Computed defect formation energy, maximum shift of a host atom and outward shift of the neighbours for point defects in crystals that contain ruthenium

Calculated values of the defect formation energy, maximum shift of a host atom and outward shift of the neighbours for 13 point defects in crystals that contain ruthenium are summarized below. The calculations used PBE as implemented in the unnamed code.

| crystal | crystal structure | defect | defect formation energy (eV) | max. shift of a host atom (Å) | mean outward shift of neighbours (Å) |
|---|---|---|---|---|---|
| ZrRu | CsCl type | Zr-on-Ru antisite, cell of 32 atoms | 1.063 | 0.056 | 0.1 |
| ZrRuO4 | Cmmm | Zr vacancy, cell of 23 atoms | 9.802 | 0.273 | 0.2 |
| Ti3Ta3Cu2Ru4 | P-3m1 | Ru vacancy (8-fold site), cell of 35 atoms | 2.332 | 0.160 | -0.1 |
| Ru2SiGe | P2_1 | Si vacancy, cell of 31 atoms | 2.898 | 0.135 | 0.0 |
| Al5NiPt2Ru2 | P4mm | Pt vacancy (next to 8 Al, 5 Pt and 1 Ru), cell of 39 atoms | 1.705 | 0.098 | 0.0 |
| PtRu2 | Immm | Ru-on-Pt antisite, cell of 27 atoms | 0.213 | 0.045 | 0.0 |
| ZrNiRuSi2 | I-4m2 | Ru vacancy, cell of 24 atoms | 1.305 | 0.214 | -0.2 |
| RhRu3 | P-6m2 | Ru-on-Rh antisite, cell of 36 atoms | -0.052 | 0.015 | 0.0 |
| BaCuRuAs2 | I-4m2 | Ru-on-Cu antisite, cell of 25 atoms | -0.903 | 0.051 | 0.0 |
| Ru6WMo | Amm2 | Ru-on-W antisite, −4.5% biaxial strain in the (11-20) plane, cell of 32 atoms | -0.079 | 0.030 | 0.0 |
| LuRu2Si2 | I4/mmm | Lu-on-Ru antisite, cell of 25 atoms | 2.662 | 0.245 | 0.2 |
| TiNbAl2Ru4 | R-3m | Ru-on-Nb antisite, cell of 32 atoms | 2.148 | 0.028 | 0.0 |
| K2RuMoO6 | P4/mmm | O vacancy (next to 2 Ru), cell of 29 atoms | 2.880 | 0.245 | 0.1 |

Crystals with a larger maximum shift of a host atom tend to have a higher defect formation energy as well, although the trend is not strict. An example that departs from the trend is the Zr-on-Ru antisite in ZrRu. Its maximum shift of a host atom of 0.056 Å lies above the 0.028 Å of the Ru-on-Nb antisite in TiNbAl2Ru4, yet its defect formation energy is lower: 1.063 eV against 2.148 eV.

The energies of the defects, which are neutral, are calculated for exchange of atoms with the pure elements.